The substitution energy and distance to the site's neighbours listed here for 10 germanium-doped crystals are calculated values. We obtained them with MACE-MPA-0 in MACE 0.3.16.

| crystal | crystal structure | defect | substitution energy (eV) | mean distance to neighbours (Å) |
|---|---|---|---|---|
| Si5SnC6 | Cm | Ge-doped, cell of 36 atoms | 1.12 | 2.02 |
| Ga6PN5 | P3m1 | Ge-doped, cell of 36 atoms | 3.97 | 2.30 |
| ZrO2 | P2_1/c | Ge-doped, cell of 24 atoms | 8.94 | 2.36 |
| Ga3AlAs4 | Amm2 | Ge-doped, cell of 32 atoms | 1.27 | 2.50 |
| TiNiSi | Pnma | Ge-doped, cell of 24 atoms | 0.50 | 2.53 |
| NaAlSi | P4/nmm | Ge-doped, cell of 24 atoms | -0.34 | 2.62 |
| Ir | fcc | Ge-doped, cell of 27 atoms | 0.47 | 2.73 |
| TiAl | P4/mmm | Ge-doped, cell of 32 atoms | -0.25 | 2.83 |
| CaAl2 | cubic Laves | Ge-doped, cell of 24 atoms | -0.26 | 2.86 |
| Nb3In | Pm-3n | Ge-doped, cell of 32 atoms | -1.20 | 2.87 |

As a rule, the substitution energy is lower where the distance to the site's neighbours is larger. This is a tendency, not a strict law. Ge-doped ZrO2 and Ge-doped Si5SnC6 are an example where the tendency fails: the distance to the site's neighbours of Ge-doped ZrO2 is larger (2.36 Å against 2.02 Å), and still its substitution energy, 8.94 eV, is higher than the 1.12 eV found for Ge-doped Si5SnC6. On average, the distance to the site's neighbours is 2.39 Å for the 3 crystals that contain silicon, and 2.64 Å for the rest. The largest distance to the site's neighbours here is that of Ge-doped Nb3In, 2.87 Å, and the smallest is that of Ge-doped Si5SnC6, 2.02 Å. All defects are neutral, and their energies refer to atoms exchanged with the pure elements.